**Mean nearest-neighbour distance, formation energy and density of crystals that contain tellurium from calculation**

The following table gives calculated values of mean nearest-neighbour distance, formation energy and density for 9 crystals that contain tellurium. The calculations were carried out in UPET 0.3.1 at the PET-OMat-S level.

| crystal | mean nearest-neighbour distance (Å) | formation energy (eV/atom) | density (g/cm³) |
|---|---|---|---|
| Zn4CdTeS4 (R3m) | 2.4201 | -0.649 | 4.576 |
| RuTeS (Cm) | 2.4308 | -0.234 | 7.029 |
| Cu4Te3Se (P-6m2) | 2.6830 | 0.008 | 7.470 |
| GaAuTe2 (I-42d) | 2.7156 | -0.242 | 6.930 |
| MgCdTe2 (Pmc2_1) | 2.8313 | -0.671 | 4.595 |
| Cd2HgTe3 (Imm2) | 2.8727 | -0.357 | 6.115 |
| Bi4Te3 (R-3m) | 3.1289 | -0.157 | 8.103 |
| InPb4Te5 (I4/mmm) | 3.2467 | -0.383 | 7.571 |
| RbBiTe2 (R-3m) | 3.3196 | -0.616 | 5.711 |

At the upper end of the formation energy values stands Cu4Te3Se with 0.008 eV/atom, and at the lower end stands MgCdTe2 with -0.671 eV/atom. A general tendency emerges from the data, in that a higher formation energy is usually found in crystals with a higher density.

An exception to the trend appears when InPb4Te5 is compared with RuTeS. The density of InPb4Te5, 7.571 g/cm³, is higher than that of RuTeS, 7.029 g/cm³, and still its formation energy is lower, -0.383 eV/atom against -0.234 eV/atom. With density values of 7.470 g/cm³ and 7.571 g/cm³, Cu4Te3Se and InPb4Te5 are nearly equal in this respect, while their formation energy values, 0.008 eV/atom and -0.383 eV/atom, are clearly apart. The mean formation energy amounts to -0.559 eV/atom among the 3 crystals that contain cadmium and to -0.271 eV/atom among the remaining ones.